The table below gives the density, mean nearest-neighbour distance and formation energy of 7 crystals that contain niobium, calculated with MACE-MPA-0 in MACE.

```
crystal,density (g/cm³),mean nearest-neighbour distance (Å),formation energy (eV/atom)
NbVCN (Pm),6.863,2.1591,-0.556
LiNbO3 (Amm2),3.749,1.8954,-2.555
Ta3Nb2VAsP5 (Cm),9.038,2.4727,-0.833
NbMnFe4 (P-6m2),8.126,2.4858,-0.054
KNb2BiO6 (I-42m),6.508,2.1799,-2.212
ZrNbC2 (P3m1),6.228,2.1540,-0.261
NbFeS4 (Cmmm),4.324,2.2712,-0.544
```

On the whole, the density and the mean nearest-neighbour distance rise together: a higher density mostly goes with a larger mean nearest-neighbour distance. One exception is NbVCN. Its density of 6.863 g/cm³ is higher than the 4.324 g/cm³ of NbFeS4, but its mean nearest-neighbour distance, 2.1591 Å, is smaller than that of NbFeS4, 2.2712 Å. The density ranges from 3.749 g/cm³ for LiNbO3 to 9.038 g/cm³ for Ta3Nb2VAsP5.